## Calculated Young's modulus, elastic constant C11 and minimum optical phonon frequency of crystals of space group R3m

You'll find 8 crystals of space group R3m listed below together with their Young's modulus, elastic constant C11 and minimum optical phonon frequency, each calculated with PBE using VASP 6.6.1.

```
crystal    Young's modulus (GPa)  C11 (GPa)  min. optical phonon at Γ (cm⁻¹)
LiGaAsI                    41.40      69.77                            37.34
MgZn4Te5                   50.24      71.18                            26.40
NaBiSeS                    55.49      78.27                            72.92
Al4P3N                    113.82     145.52                            83.61
CuSbSO                     55.90     147.21                            63.54
Si3Ge                     144.01     168.77                            95.56
Ti2InNi2P                 166.82     217.78                           122.30
AlAsO3                    111.19     249.19                           251.11
```

The minimum optical phonon frequency ranges from 26.40 cm⁻¹ for MgZn4Te5 up to 251.11 cm⁻¹ for AlAsO3. There is a general tendency for the minimum optical phonon frequency to be higher where the elastic constant C11 is higher. MgZn4Te5 goes against this: its elastic constant C11 is higher than that of LiGaAsI (71.18 GPa against 69.77 GPa), yet its minimum optical phonon frequency is lower (26.40 cm⁻¹ against 37.34 cm⁻¹). The calculations don't establish that all of these crystals can be made. Some are purely hypothetical.